This entry records effective electron mass and band gap for 8 crystals that contain arsenic. None of the values are measured: each comes from an SCAN+rVV10 calculation in VASP 6.6.1.

| crystal | structure | electron mass (mₑ) | band gap (eV) |
|---|---|---|---|
| Al3AsP2 | P-4m2 | 0.30 | 1.598 |
| Mg2GeSnAs2P2 | C2 | 0.13 | 1.446 |
| Al3CuAs2Te2 | P-4m2 | 0.38 | 0.979 |
| Mg2GeSnAs4 | I-4 | 0.09 | 0.969 |
| Al4SbAs2P | P-42m | 0.22 | 0.856 |
| In3AsP2 | I-4m2 | 0.04 | 0.624 |
| In3AsP2 | P-4m2 | 0.04 | 0.617 |
| Ga4SbAs2P | P-42m | 0.04 | 0.362 |

On the whole, crystals with a larger effective electron mass also have a larger band gap. The tendency is not without exceptions. Compare Al3CuAs2Te2 and Al3AsP2. Although Al3CuAs2Te2 has the larger effective electron mass (0.38 mₑ, with 0.30 mₑ for Al3AsP2), its band gap is smaller, at 0.979 eV against 1.598 eV. The band gap is largest for Al3AsP2 (1.598 eV) and smallest for Ga4SbAs2P (0.362 eV).